# Calculated band gap, ionisation energy and electron affinity of films with (010) faces

The 12 films with (010) faces in the table below were treated with HSE06@PBE in GPAW, and their calculated band gap, ionisation energy and electron affinity are listed. The crystal structures used in these calculations had previously been relaxed with PBE.

| crystal | crystal structure | film | band gap (eV) | ionisation energy (eV) | electron affinity (eV) |
|---|---|---|---|---|---|
| GeSnO4(010) | P2_1/c | 9.4 Å | 3.05 | 9.382 | 6.33 |
| AlIn3P4(010) | Cm | 6.2 Å | 1.33 | 5.769 | 4.44 |
| MgZn2CdO4(010) | Cm | 5.1 Å | 3.03 | 7.128 | 4.10 |
| SnS(010) | Pnma | 8.0 Å | 1.57 | 5.450 | 3.87 |
| Ge2SnTe2Se(010) | Cm | 4.2 Å | 1.18 | 4.855 | 3.67 |
| AlH3(010) | Pnnm | 7.4 Å | 4.07 | 7.687 | 3.61 |
| Ga3AlN4(010) | Cm | 6.4 Å | 3.19 | 6.764 | 3.57 |
| ZnCdHgTe3(010) | Imm2 | 4.6 Å | 2.26 | 5.668 | 3.40 |
| ZnSiN2(010) | Pna2_1 | 15.8 Å | 3.94 | 7.108 | 3.17 |
| Mg3Zn2O5(010) | Immm | 8.6 Å | 4.03 | 6.561 | 2.53 |
| Li2ZrO3(010) | C2/c | 4.5 Å | 3.64 | 5.858 | 2.22 |
| LiPbIO(010) | C2/m | 4.1 Å | 4.08 | 6.019 | 1.94 |

- The largest band gap in the table is that of LiPbIO(010) (4.08 eV), and the smallest is that of Ge2SnTe2Se(010) (1.18 eV).
- Crystals with a larger band gap generally have a smaller electron affinity.
- GeSnO4(010) and Ge2SnTe2Se(010) depart from this pattern: with 3.05 eV against 1.18 eV, GeSnO4(010) has the larger band gap, yet its electron affinity of 6.33 eV is larger than the 3.67 eV found for Ge2SnTe2Se(010).
- With band gaps of 3.05 eV and 3.03 eV, GeSnO4(010) and MgZn2CdO4(010) are nearly matched, but the electron affinity of GeSnO4(010) is 6.33 eV and that of MgZn2CdO4(010) is 4.10 eV.
- Of the crystals in the table, 3 contain tin. Their mean band gap is 1.93 eV, whereas the remaining crystals average 3.29 eV.